### Table of mean nearest-neighbour distance, formation energy and transverse speed of sound for crystals that contain nickel

For 9 crystals that contain nickel, the mean nearest-neighbour distance, formation energy and transverse speed of sound were calculated with SevenNet-l3i5, using SevenNet 0.13.0, and are given in the following table.

| crystal | mean nearest-neighbour distance (Å) | formation energy (eV/atom) | transverse speed of sound (km/s) |
|---|---|---|---|
| HfCoNiSi2 (I-4m2) | 2.3813 | -0.77 | 2.455 |
| HfVNiPt5Si8 (Pm) | 2.4267 | -0.62 | 1.942 |
| CoNiPt2Si4 (Pm) | 2.3266 | -0.62 | 2.275 |
| LaAlNiSb (Pmn2_1) | 2.6857 | -0.56 | 2.062 |
| Ni3RuSi3Ge (Pm) | 2.3409 | -0.48 | 2.729 |
| YCoNi3B (C222) | 2.2452 | -0.44 | 2.858 |
| Al4Co3Ni2Ru3 (P2/m) | 2.4868 | -0.40 | 3.014 |
| Al5Ni (I4/mcm) | 2.5265 | -0.28 | 2.969 |
| Co3Ni2Cu3 (P2/m) | 2.4757 | 0.06 | 2.840 |

The highest transverse speed of sound in the table belongs to Al4Co3Ni2Ru3, with 3.014 km/s, and the lowest to HfVNiPt5Si8, with 1.942 km/s. Crystals with a higher transverse speed of sound tend to have a higher formation energy as well. A counterexample is provided by HfCoNiSi2 and LaAlNiSb. The transverse speed of sound is 2.455 km/s for HfCoNiSi2 and 2.062 km/s for LaAlNiSb, so that of HfCoNiSi2 is higher. The formation energy is -0.77 eV/atom for HfCoNiSi2 and -0.56 eV/atom for LaAlNiSb, so that of HfCoNiSi2 is lower. Whether each of these crystals can be synthesized is not decided by such calculations, and some are known only as computed structures.